**Calculated values of shear modulus and formation energy for crystals that contain gallium**

For 8 crystals that contain gallium, the following table gives the shear modulus and formation energy. These values come from calculations with LDA, carried out in VASP.

```
crystal	shear modulus (GPa)	formation energy (eV/atom)
Al2Ga2PN3 (Pmm2)	81	-0.8924
Al4GaP5 (Imm2)	48	-0.5650
Ga2NiRu (P4/mmm)	88	-0.4023
Ga3As2P (Imm2)	49	-0.3466
Ga3As2P (P3m1)	49	-0.3431
AlGaIn2As4 (Pmm2)	34	-0.2806
GaInAg2Te4 (Fmm2)	16	-0.1923
AlGa2Sb3 (P3m1)	32	-0.1229
```

Crystals with a higher formation energy tend to have a lower shear modulus, although this is a tendency rather than a strict rule. Compare Ga3As2P (Imm2) with Al4GaP5: Ga3As2P (Imm2) has the higher formation energy, −0.3466 eV/atom against −0.5650 eV/atom, while its shear modulus of 49 GPa is higher than the 48 GPa of Al4GaP5.